### Calculated band gap and formation energy of crystals of space group Pm

This table gives the band gap and formation energy of 17 crystals of space group Pm. The figures were calculated, using PBE+D3(BJ) within Quantum ESPRESSO. The mean atomic mass is simply read off from the formula of each crystal, not obtained from the calculations. As a rule, PBE+D3(BJ) gives band gaps that are smaller than the measured ones.

```
crystal	mean atomic mass (u)	band gap (eV)	formation energy (eV/atom)
Bi4Te5Se	155	0.32	-0.25
AlB7Sb2N6	27	0.00	-0.48
Sb4S4I3Br	90	1.47	-0.56
Bi2Sb2Se3S3	99	0.27	-0.37
In4Se3S	91	0.37	-0.51
Al3B5As8	46	0.00	0.21
Al3GaC2O2	26	0.00	-0.96
AlGa3In4Se4S4	71	0.78	-0.59
CdGeI4	115	1.82	-0.75
AlInSeS	63	1.18	-0.62
Ga4Se3S	68	0.95	-0.60
Bi2Sb2Te5Se	138	0.20	-0.20
CuSnO2	54	0.00	-0.86
Bi2TeSeS	131	0.39	-0.34
Sb2AsPO8	40	3.15	-1.55
Al4Se3S	47	1.20	-0.72
CdSn5O6	67	0.00	-1.24
```

Down the group, the band gap falls steadily: Al4Se3S 1.20 eV, Ga4Se3S 0.95 eV, In4Se3S 0.37 eV. The formation energy and the band gap show no obvious connection across these crystals.